## Minimum optical phonon frequency and density for a set of crystals of space group R3m

The table below lists the minimum optical phonon frequency and density of 8 crystals of space group R3m, calculated with rev-vdW-DF2 in VASP 6.6.1.

\begin{tabular}{lrr}
\hline
crystal & min. optical phonon at Γ (cm⁻¹) & density (g/cm³) \\
\hline
MoS2 & 281 & 4.99 \\
MoSe2 & 165 & 6.86 \\
AlGaO3 & 112 & 4.65 \\
GeTe & 83 & 6.03 \\
InPO3 & 65 & 5.40 \\
Ga2TeSe & 49 & 5.16 \\
SiPbSbP & 42 & 5.03 \\
SiPbSbAs & 37 & 5.35 \\
\hline
\end{tabular}

Of all the crystals here, MoS2 has the highest minimum optical phonon frequency (281 cm⁻¹), while SiPbSbAs has the lowest (37 cm⁻¹). Comparing the minimum optical phonon frequency with the density, there is no clear relation between them for this set of crystals.